# Comparison of point defects in crystals that contain phosphorus by distance to the site's neighbours, maximum gap near the Fermi level and substitution energy

The table lists the distance to the site's neighbours, maximum gap near the Fermi level and substitution energy of 9 point defects in crystals that contain phosphorus, calculated with r2SCAN in VASP.

| crystal | crystal structure | defect | mean distance to neighbours (Å) | max. gap near the Fermi level (eV) | substitution energy (eV) |
|---|---|---|---|---|---|
| Na2PHO4 | P2_1 | N-doped, cell of 32 atoms | 1.60 | 3.0 | 5.246 |
| LiZnP | half-Heusler | Pb-doped, cell of 48 atoms | 2.73 | 1.4 | 5.353 |
| Ca5P8 | C2/m | La-doped, cell of 26 atoms | 3.07 | 1.3 | 0.116 |
| PtP2 | Pa-3 | Co-doped, cell of 24 atoms | 2.28 | 1.2 | 1.409 |
| Al6P5N | P31m | O-doped, cell of 36 atoms | 2.18 | 1.5 | −1.957 |
| AlBP2 | P3m1 | Si-doped, cell of 36 atoms | 2.34 | 0.5 | 0.293 |
| ZnSnP2 | I-42d | In-doped, cell of 32 atoms | 2.54 | 1.2 | 0.252 |
| Na4HgP2 | R-3m | Se-doped, cell of 28 atoms | 2.56 | 1.1 | −0.620 |
| Al3As2P | Cm | Cd-doped, cell of 36 atoms | 2.57 | 1.8 | 1.952 |

The distance to the site's neighbours ranges from 1.60 Å for N-doped Na2PHO4 to 3.07 Å for La-doped Ca5P8. Ranked by distance to the site's neighbours, the crystals show no orderly sequence in maximum gap near the Fermi level.

Energies are for neutral defects, with the pure elements as the source and sink of exchanged atoms.